Below are 6 crystals of 5 elements with their density, effective electron mass and mean nearest-neighbour distance. All values were calculated with PBE+D3(BJ) using VASP.

| crystal | density (g/cm³) | electron mass (mₑ) | mean nearest-neighbour distance (Å) |
|---|---|---|---|
| SbAsSeSI2 (P2_1) | 5.424 | 0.30 | 2.64 |
| W2Mo2Te5SeS2 (Pm) | 8.409 | 0.45 | 2.57 |
| W3MoTe2Se5S (Pm) | 8.882 | 0.61 | 2.53 |
| W3MoTe2Se3S3 (Pm) | 8.521 | 0.61 | 2.49 |
| Al2AsPSe4S4 (P2) | 3.288 | 0.72 | 2.22 |
| LiH4C3N3O4 (P-1) | 1.844 | 2.95 | 1.21 |

The effective electron mass ranges from 0.30 mₑ for SbAsSeSI2 up to 2.95 mₑ for LiH4C3N3O4. In most cases, the crystals with a larger mean nearest-neighbour distance show a smaller effective electron mass.